## Results for crystals of space group P-43m that contain tellurium: density, band gap and lattice parameter a

Using the unnamed code with HSE06, I obtained the density, band gap and lattice parameter a of 13 crystals of space group P-43m that contain tellurium, listed in the table below. The column with the mean atomic mass is determined by the formula of each crystal rather than by the calculations.

<table>
<tr><th>crystal</th><th>density (g/cm³)</th><th>band gap (eV)</th><th>a (Å)</th><th>mean atomic mass (u)</th></tr>
<tr><td>Mg3BeTe4</td><td>4.02</td><td>3.3</td><td>6.2553</td><td>74</td></tr>
<tr><td>Mg3ZnTe4</td><td>4.14</td><td>2.8</td><td>6.3858</td><td>81</td></tr>
<tr><td>Mg3CdTe4</td><td>4.23</td><td>2.7</td><td>6.4878</td><td>87</td></tr>
<tr><td>Na3VTe4</td><td>2.41</td><td>2.0</td><td>7.5719</td><td>79</td></tr>
<tr><td>Mg3HgTe4</td><td>4.77</td><td>2.0</td><td>6.4875</td><td>98</td></tr>
<tr><td>Li3VTe4</td><td>3.36</td><td>1.8</td><td>6.6036</td><td>73</td></tr>
<tr><td>MnCd3Te4</td><td>5.41</td><td>1.6</td><td>6.5188</td><td>113</td></tr>
<tr><td>Mn3CdTe4</td><td>4.88</td><td>1.5</td><td>6.4473</td><td>98</td></tr>
<tr><td>VAg3Te4</td><td>5.36</td><td>1.4</td><td>6.4962</td><td>111</td></tr>
<tr><td>MgHg3Te4</td><td>6.75</td><td>0.7</td><td>6.5386</td><td>142</td></tr>
<tr><td>ZnHg3Te4</td><td>7.28</td><td>0.4</td><td>6.4529</td><td>147</td></tr>
<tr><td>Hg3PbTe4</td><td>7.11</td><td>0.4</td><td>6.7550</td><td>165</td></tr>
<tr><td>BeCu3Te4</td><td>6.04</td><td>0.0</td><td>5.7995</td><td>89</td></tr>
</table>

Within this set, the lattice parameter a and the mean atomic mass vary without any evident connection. The mean lattice parameter a is 6.8906 Å among the 3 crystals that contain vanadium and 6.4128 Å among the others. Although their lattice parameters a are almost equal, at 6.3858 Å for Mg3ZnTe4 and 6.4529 Å for ZnHg3Te4, the mean atomic mass differs clearly: 81 u against 147 u. In this set, the lattice parameter a is largest for Na3VTe4 and smallest for BeCu3Te4.